### Calculated maximum zone-centre phonon frequency without LO shift and lattice parameter a of crystals of the CsCl type that contain nickel

Listed here are 11 crystals of the CsCl type that contain nickel with their maximum zone-centre phonon frequency without LO shift and lattice parameter a. All values were calculated with PBEsol in GPAW.

| crystal | max. phonon at Γ, no LO shift (cm⁻¹) | a (Å) |
|---|---|---|
| NiHg | 185.9 | 3.0964 |
| NiGe | 150.3 | 2.9303 |
| GaNi | 212.7 | 2.8811 |
| MnNi | 260.6 | 2.8738 |
| AlNi | 303.4 | 2.8670 |
| ZnNi | 253.1 | 2.8428 |
| FeNi | 219.8 | 2.8140 |
| NiSi | 232.7 | 2.8102 |
| NiCu | 276.2 | 2.7938 |
| LiNi | 452.2 | 2.7904 |
| BeNi | 501.1 | 2.5904 |

Where the lattice parameter a is larger, the maximum zone-centre phonon frequency without LO shift is in most cases lower. This does not hold for MnNi and FeNi. The lattice parameter a of MnNi is larger (2.8738 Å against 2.8140 Å), while its maximum zone-centre phonon frequency without LO shift is higher (260.6 cm⁻¹ against 219.8 cm⁻¹).